# Computed mean nearest-neighbour distance and formation energy for crystals of space group Cmmm

Below are 11 crystals of space group Cmmm with their mean nearest-neighbour distance and formation energy. The values come from calculations with PBE, run in the unnamed code. Calculations of this kind do not show whether all of these crystals can be made. Some exist only on paper.

\begin{tabular}{lrr}
\hline
crystal & mean nearest-neighbour distance (Å) & formation energy (eV/atom) \\
\hline
In3Sn & 3.3537 & 0.0089 \\
NbPSe4 & 2.5535 & -0.1820 \\
NbAsSe4 & 2.5937 & -0.2495 \\
NbSbSe4 & 2.6235 & -0.3111 \\
NbBiSe4 & 2.6340 & -0.3463 \\
LaZnNiSi & 2.5551 & -0.5834 \\
CuBiBr4 & 2.7457 & -0.6089 \\
BaSrPb2O6 & 2.2969 & -1.6569 \\
Na2AgF4 & 2.1605 & -1.9675 \\
Ba3Ti2SnO9 & 2.1671 & -2.7823 \\
YNbO4 & 2.0345 & -3.0190 \\
\hline
\end{tabular}

Where the formation energy is higher, the mean nearest-neighbour distance is mostly larger as well. Not every pair fits. For NbPSe4 the formation energy is −0.1820 eV/atom, for CuBiBr4 it is −0.6089 eV/atom, so NbPSe4 has the higher formation energy. Its mean nearest-neighbour distance, 2.5535 Å, is still smaller than that of CuBiBr4, 2.7457 Å.